## Density, minimum direct gap and volume per atom of crystals that contain zinc

This table holds calculated values of density, minimum direct gap and volume per atom for 11 crystals that contain zinc. The calculations used PBEsol+U and were run in Quantum ESPRESSO. Unlike the other columns, the mean atomic mass comes from the formula and not from the calculations.

```
crystal	density (g/cm³)	minimum direct gap (eV)	mean atomic mass (u)	volume per atom (Å³)
TiZnF6 (R-3)	3.47	5.161	28	13.58
Mg4ZnO5 (I4/m)	4.27	3.867	24	9.43
ZnS (zinc blende)	4.16	2.240	49	19.47
MgZn2O3 (P-3m1)	5.84	2.225	34	9.61
MgZnO2 (P3m1)	4.25	2.139	30	11.88
Zn2SeS (P-4m2)	4.82	1.638	60	20.82
MgZn3Se4 (P-4m2)	4.78	1.542	67	23.31
MgZn3O4 (Pmm2)	4.97	1.510	36	11.87
Mg4ZnSe5 (I4/m)	4.66	1.353	56	19.87
Zn3CdSe4 (P-4m2)	5.45	0.978	78	23.77
K2ZnO2 (Immm)	3.38	0.737	35	17.26
```

The volume per atom spans from 9.43 Å³ for Mg4ZnO5 to 23.77 Å³ for Zn3CdSe4. As the volume per atom grows, the mean atomic mass tends to grow with it, though not in every case. An exception appears between TiZnF6 (volume per atom 13.58 Å³, mean atomic mass 28 u) and MgZn2O3 (volume per atom 9.61 Å³, mean atomic mass 34 u). The volume per atom is larger for TiZnF6, but its mean atomic mass is lower.